# Calculated distance to the site's neighbours, change in volume per atom and maximum atomic spin moment for point defects in crystals that contain rhenium

All values in the following table come from r2SCAN calculations in VASP 6.6.1 and give the distance to the site's neighbours, change in volume per atom and maximum atomic spin moment of 8 point defects in crystals that contain rhenium.

| crystal | crystal structure | defect | mean distance to neighbours (Å) | change in volume (%) | max. spin moment of an atom (μB) |
|---|---|---|---|---|---|
| NaReO4 | I4_1/a | 12.5% N | 1.799 | 0.84 | 0.524 |
| AgReO4 | I4_1/a | W-doped, cell of 24 atoms | 1.805 | −2.88 | 0.160 |
| CrReO4 | P-43m | 12.5% N | 1.832 | −1.92 | 3.817 |
| Ba2MgReO6 | Fm-3m | 16.7% N | 2.051 | 1.36 | 0.000 |
| Cs2ReCl6 | Fm-3m | W-doped, cell of 36 atoms | 2.392 | −0.01 | 2.483 |
| ReSeS | F-43m | Br-doped, cell of 24 atoms | 2.542 | 1.01 | 0.306 |
| Re2MoSe4 | P1 | Ru-doped, cell of 28 atoms | 2.612 | 0.00 | 0.519 |
| KReO4 | I4_1/a | Sr-doped, cell of 24 atoms | 2.644 | −4.66 | 0.280 |

The distance to the site's neighbours does not follow the maximum atomic spin moment in any recognisable pattern across this set. NaReO4 with 12.5% N and Ru-doped Re2MoSe4 have nearly the same maximum atomic spin moment, 0.524 μB and 0.519 μB, yet their distance to the site's neighbours differs clearly, at 1.799 Å and 2.612 Å.